# Calculated minimum direct gap, ionisation energy and electron affinity of sheets that contain sulfur

The table lists the minimum direct gap, ionisation energy and electron affinity of 7 sheets that contain sulfur, calculated with RPBE in GPAW. The geometries used here come from an earlier relaxation with PBE+D3(BJ).

```
crystal	form	minimum direct gap (eV)	ionisation energy (eV)	electron affinity (eV)
Zr2Hf3S10	2 layers	1.04	6.28	5.271
ZrS2	4 layers	1.50	6.24	5.399
InS	turned 180°, S over a hollow	1.46	6.02	4.590
HfSeS	2 layers	1.62	5.63	4.925
MoS2	3 layers	1.72	5.29	4.219
WSeS	4 layers	1.72	5.10	4.230
WTeS	2 layers	1.16	4.42	3.428
```

ZrS2 has the largest electron affinity in the table, 5.399 eV, and WTeS the smallest, 3.428 eV. Crystals with a larger electron affinity mostly have a higher ionisation energy as well. The tendency does not hold for ZrS2 and Zr2Hf3S10. Although ZrS2 has the larger electron affinity, 5.399 eV against 5.271 eV, its ionisation energy of 6.24 eV is lower than the 6.28 eV of Zr2Hf3S10.